Each of the 8 films with (111) faces in the table was calculated with HSE06@PBE in GPAW, and the table gives the resulting minimum direct gap, ionisation energy and electron affinity. The calculations start from structures that had previously been relaxed with LDA.

```
crystal        crystal structure                    film  minimum direct gap (eV)  ionisation energy (eV)  electron affinity (eV)
K2S(111)            antifluorite                  16.6 Å                      3.2                     4.0                   0.892
CaF2(111)               fluorite                   9.2 Å                      9.1                     9.8                   0.993
K2Se(111)           antifluorite                   8.6 Å                      3.0                     4.0                   1.120
Cs2TeCl6(111)              Fm-3m                  17.4 Å                      3.3                     6.4                   3.185
Cs2GeCl6(111)              Fm-3m                  11.4 Å                      3.6                     7.5                   3.930
Ag6SeO2(111)                   –  8 Å, Se at the surface                      2.1                     6.1                   4.139
Ag6SO2(111)                    –   8 Å, S at the surface                      2.1                     6.3                   4.208
Ag2O(111)                      –   8 Å, O at the surface                      1.6                     6.0                   4.453
```

In most pairs of crystals, the one with the larger electron affinity has the smaller minimum direct gap. The comparison of Cs2GeCl6(111) with K2S(111) runs against the tendency: the electron affinity of Cs2GeCl6(111) is larger (3.930 eV against 0.892 eV), whereas its minimum direct gap is larger (3.6 eV against 3.2 eV). In minimum direct gap, the table spans from Ag2O(111), at 1.6 eV, up to CaF2(111), at 9.1 eV. The 3 crystals that contain oxygen have a mean minimum direct gap of 1.9 eV, compared with 4.4 eV for the others.